### Net spin moment per atom, density and density of states near the Fermi level of selected crystals that contain boron

Using LDA within VASP 6.6.1, we calculated the net spin moment per atom, density and density of states near the Fermi level of 8 crystals that contain boron. The results are collected in the table.

```
crystal    structure  net moment per atom (μB)  density (g/cm³)  DOS within 0.2 eV of the Fermi level (states/eV per atom)
Fe3CoB2         Fmm2                     0.818              8.3                                                      0.848
Fe3NiB2         Fmm2                     0.691              8.3                                                      1.027
MnFe2CoB2       Fmm2                     0.649              8.3                                                      0.985
Fe2MoB4         Immm                     0.170              7.5                                                      0.561
LaCo3B         Pm-3m                     0.132              8.8                                                      0.731
Fe2CoNiB4         Pm                     0.111              7.6                                                      0.563
FeNiB2          Amm2                     0.106              7.5                                                      0.499
MnNi3B2C2      P-6m2                     0.045              7.3                                                      0.607
```

A larger net spin moment per atom is, for the most part, accompanied by a higher density of states near the Fermi level. One departure from the trend concerns Fe2MoB4 and MnNi3B2C2: the net spin moment per atom of Fe2MoB4 is larger (0.170 μB versus 0.045 μB), yet its density of states near the Fermi level (0.561 states/eV per atom) is lower than that of MnNi3B2C2 (0.607 states/eV per atom). The density of states near the Fermi level ranges from 0.499 states/eV per atom for FeNiB2 to 1.027 states/eV per atom for Fe3NiB2.